This table holds calculated maximum gap near the Fermi level and maximum atomic spin moment for 7 point defects in crystals that contain gallium. The method was PBE+D3(BJ), and the program CP2K. Before these calculations, the structures were relaxed with PBE, which is not the method used here.

| crystal | crystal structure | defect | max. gap near the Fermi level (eV) | max. spin moment of an atom (μB) |
|---|---|---|---|---|
| Ga3AlN4 | P-43m | Ga vacancy, cell of 31 atoms | 1.26 | 0.69 |
| GaAlP2 | R3m | P vacancy (next to 3 Al and 1 Ga), cell of 27 atoms | 1.10 | 0.38 |
| Al2GaInO6 | R3 | Pb-doped, cell of 40 atoms | 1.39 | 0.41 |
| AlGa2N3 | P6_3mc | Pb-doped, cell of 36 atoms | 1.16 | 0.25 |
| Al3GaO6 | R3 | 8.33% Sn | 3.09 | 0.63 |
| La2AlGaO6 | R-3 | Pb-doped, cell of 40 atoms | 2.23 | 0.43 |
| GaN | zinc blende | N interstitial, cell of 33 atoms | 0.60 | 0.69 |

The values of the maximum atomic spin moment and of the maximum gap near the Fermi level appear unrelated in this table.